## Table: degree of spin polarisation near the Fermi level, formation energy, density of states near the Fermi level and maximum atomic spin moment of crystals of space group P4mm

For 15 crystals of space group P4mm, the table lists degree of spin polarisation near the Fermi level, formation energy, density of states near the Fermi level and maximum atomic spin moment. These are calculated values, obtained with PBE in VASP 6.6.1. It is worth keeping in mind that some of these crystals exist only on paper, and calculations of this sort don't reveal which can be made.

```
crystal,degree of spin polarisation (%),formation energy (eV/atom),DOS within 0.2 eV of the Fermi level (states/eV per atom),max. spin moment of an atom (μB)
Cd3CoNi3Ag,59.3,0.204,1.07,1.71
MnInNiAg,29.8,0.145,0.70,3.73
Mn3Co3Ni4,8.7,0.040,1.36,1.88
MnGaNiAg,31.7,-0.024,0.60,3.24
CoNiPdPt,64.7,-0.034,1.18,1.95
Mn2PdPt,40.8,-0.040,1.17,3.06
Mn2Fe3Ni4Pt,47.6,-0.055,0.79,3.43
Fe2Co2Ni3Pt,51.8,-0.100,0.70,2.89
FeNi3Pt4,50.3,-0.104,1.18,3.08
CoNiSiGe,34.0,-0.218,0.58,0.39
InNiO3,19.7,-0.800,0.35,0.45
CoIrBi2O6,66.8,-0.801,0.69,2.18
MnBiO3,79.4,-1.391,0.15,3.62
KTaFeBiO6,23.6,-1.593,0.37,3.67
Mg2ZnCuO4,47.2,-1.782,0.21,0.48
```

The formation energy ranges from -1.782 eV/atom for Mg2ZnCuO4 up to 0.204 eV/atom for Cd3CoNi3Ag. In most cases a higher density of states near the Fermi level goes with a higher formation energy, although there are exceptions. FeNi3Pt4 has a higher density of states near the Fermi level than MnInNiAg (1.18 states/eV per atom against 0.70 states/eV per atom), but its formation energy, -0.104 eV/atom, is lower than that of MnInNiAg, 0.145 eV/atom. Compare MnInNiAg and CoIrBi2O6: nearly equal in density of states near the Fermi level (0.70 states/eV per atom, 0.69 states/eV per atom), yet clearly apart in formation energy (0.145 eV/atom, -0.801 eV/atom). If you take the 5 crystals that contain oxygen, their mean formation energy comes to -1.273 eV/atom, against -0.019 eV/atom for the remainder.